This table lists the effective hole mass, density and volume per atom of 10 crystals of space group Cm, calculated with r2SCAN in VASP 6.6.1.

| crystal | hole mass (mₑ) | density (g/cm³) | volume per atom (Å³) |
|---|---|---|---|
| SnPb2Te2S | 0.17 | 7.084 | 32.049 |
| Cd4HgTe2Se3 | 0.16 | 6.029 | 31.461 |
| Al2In4SbP5 | 0.21 | 4.333 | 25.226 |
| Ga4In2As3P3 | 0.16 | 4.922 | 23.228 |
| Si5Ge6Sn | 0.15 | 4.294 | 22.393 |
| Al4GaAsP4 | 0.36 | 2.992 | 20.892 |
| Sc2Cd3SnO8 | 3.53 | 5.726 | 13.959 |
| LaYSc2O6 | 2.26 | 5.159 | 13.316 |
| ScAl2GaIn2N6 | 2.04 | 5.192 | 12.855 |
| ScAl2GaN4 | 2.32 | 4.001 | 11.655 |

The effective hole mass ranges from 0.15 mₑ for Si5Ge6Sn to 3.53 mₑ for Sc2Cd3SnO8. Across the table, the volume per atom mostly falls as the effective hole mass rises, though not in every case. The tendency does not hold for SnPb2Te2S and Si5Ge6Sn. Although the effective hole mass of SnPb2Te2S is larger (0.17 mₑ compared with 0.15 mₑ), its volume per atom, 32.049 Å³, is larger than that of Si5Ge6Sn, 22.393 Å³. A second departure from the tendency appears in the comparison of Sc2Cd3SnO8 with ScAl2GaIn2N6. Here Sc2Cd3SnO8 has the larger effective hole mass (3.53 mₑ versus 2.04 mₑ), whereas its volume per atom, 13.959 Å³, is larger than the 12.855 Å³ computed for ScAl2GaIn2N6. Of the crystals listed, 4 contain scandium. Their mean effective hole mass is 2.54 mₑ, against 0.20 mₑ for the remainder.